For 12 crystals of space group Cm, the density, bulk modulus and Young's modulus were calculated with PET-OMat-S+D3(BJ), using UPET, and the results are collected in the following table. Unlike the other quantities, the mean atomic mass is not calculated but derived from the chemical formula.

| crystal | mean atomic mass (u) | density (g/cm³) | bulk modulus (GPa) | Young's modulus (GPa) |
|---|---|---|---|---|
| Mg2ZnSi3N6 | 23.52 | 3.66 | 161 | 221.62 |
| TaNb2Bi3 | 165.62 | 12.23 | 125 | 108.60 |
| Al5As4P | 46.56 | 3.48 | 75 | 102.53 |
| MnCdS2 | 57.87 | 4.16 | 61 | 39.79 |
| WMo4S10 | 59.22 | 5.62 | 58 | 89.80 |
| Al3In5Sb4As2P2 | 84.62 | 4.94 | 54 | 66.34 |
| AlGaIn3Sb5 | 105.00 | 5.37 | 45 | 55.10 |
| ZrHf3SeS7 | 77.51 | 5.85 | 40 | 66.81 |
| Bi4TeSe5 | 135.84 | 7.71 | 35 | 44.21 |
| Cd3PbSe4 | 107.54 | 6.21 | 32 | 26.37 |
| AlGaInSe2S | 66.92 | 4.45 | 27 | 39.34 |
| CaMgBr2Cl2 | 49.18 | 3.02 | 18 | 24.77 |

The Young's modulus is highest for Mg2ZnSi3N6, at 221.62 GPa, and lowest for CaMgBr2Cl2, at 24.77 GPa. Crystals with a higher bulk modulus tend, on the whole, to have a higher Young's modulus as well. MnCdS2 departs from this trend. Its bulk modulus is higher than that of ZrHf3SeS7 (61 GPa against 40 GPa), yet its Young's modulus is lower (39.79 GPa against 66.81 GPa).